Elastic constant C11, elastic constant C12 and density of crystals of space group P3m1 from calculation

Using UPET 0.3.1 with PET-MAD-S 1.6, the elastic constant C11, elastic constant C12 and density were calculated for 8 crystals of space group P3m1, and the table below presents them side by side. It should be kept in mind that such calculations say nothing about whether every one of these crystals can be made. Some of them are known only on paper.

```
crystal     C11 (GPa)  C12 (GPa)  density (g/cm³)
ZrSi5Ge3C3        158      71.63             4.58
TiAgIrRu          261     133.11            12.30
Pb2SbI             32      15.83             6.68
Na4PBr2N           29      31.73             2.71
Sc2AlGa3N6        474     148.48             5.78
Zn3HgTe2S2         85      40.14             5.81
AuPd2SnSb         140     103.70            10.85
Li2CuN            129      28.66             3.54
```

Crystals with a higher elastic constant C12 tend to have a higher elastic constant C11 as well, although this is a tendency rather than a strict rule. A counterexample is provided by Na4PBr2N, whose elastic constant C12 of 31.73 GPa is higher than the 15.83 GPa of Pb2SbI, while its elastic constant C11 (29 GPa) is nevertheless lower than the 32 GPa of Pb2SbI. The two ends of the table in elastic constant C12 are Sc2AlGa3N6, with 148.48 GPa, and Pb2SbI, with 15.83 GPa, the former having the highest elastic constant C12 and the latter the lowest elastic constant C12.